**Table of elastic constant C12 and Debye temperature for crystals with the cubic perovskite structure that contain oxygen**

This table lists the elastic constant C12 and Debye temperature of 8 crystals with the cubic perovskite structure that contain oxygen. All values were calculated with revPBE in SIESTA.

```
crystal,C12 (GPa),elastic Debye temperature (K)
CaSiO3,132.11,924
GeSiO3,151.94,752
SnSiO3,166.13,664
LaScO3,72.31,560
SiPbO3,148.12,534
BaZrO3,71.80,515
BaTaO3,91.09,443
ScInO3,67.57,398
```

Crystals with a higher elastic constant C12 tend to have a higher Debye temperature as well. The tendency does not always hold. For SnSiO3 the elastic constant C12 is 166.13 GPa, for CaSiO3 it is 132.11 GPa. The Debye temperature of SnSiO3 is 664 K, which is lower than the 924 K of CaSiO3. The 4 crystals that contain silicon have a mean elastic constant C12 of 149.57 GPa. For the others the mean is 75.69 GPa.